### The mean nearest-neighbour distance, minimum optical phonon frequency, formation energy and maximum zone-centre phonon frequency without LO shift of crystals of space group Pmm2 that contain oxygen

The table lists the mean nearest-neighbour distance, minimum optical phonon frequency, formation energy and maximum zone-centre phonon frequency without LO shift of 7 crystals of space group Pmm2 that contain oxygen, all calculated with SevenNet-0 in SevenNet.

```
crystal,mean nearest-neighbour distance (Å),min. optical phonon at Γ (cm⁻¹),formation energy (eV/atom),"max. phonon at Γ, no LO shift (cm⁻¹)"
ZrHf2SnO8,2.07,-62.18,-2.982,658
HfTiPb2O6,2.06,-40.71,-2.473,686
ScTaPb2O6,2.10,-63.17,-2.397,718
ScTaSn2O6,2.03,-126.64,-2.353,755
CaZr2PbO6,2.11,-109.69,-2.808,769
LiAlPb2O6,2.02,-189.93,-1.329,815
ScTaGe2O6,1.94,-232.63,-2.256,823
```

The largest mean nearest-neighbour distance belongs to CaZr2PbO6 (2.11 Å), the smallest mean nearest-neighbour distance to ScTaGe2O6 (1.94 Å). As a rule, though not without exceptions, a larger mean nearest-neighbour distance goes with a lower formation energy in this table. ScTaPb2O6 and ZrHf2SnO8 go against the tendency. With 2.10 Å against 2.07 Å, the mean nearest-neighbour distance of ScTaPb2O6 is larger, while its formation energy, -2.397 eV/atom, is higher than that of ZrHf2SnO8, -2.982 eV/atom. The mean nearest-neighbour distance grows step by step along ScTaGe2O6 1.94 Å, ScTaSn2O6 2.03 Å, ScTaPb2O6 2.10 Å, where a single element moves down its group.

A negative value in the frequency column is an imaginary frequency by convention. It indicates that this form of the structure is not stable. Calculations of this kind do not show whether all of these crystals can be made. Some of them exist only on paper.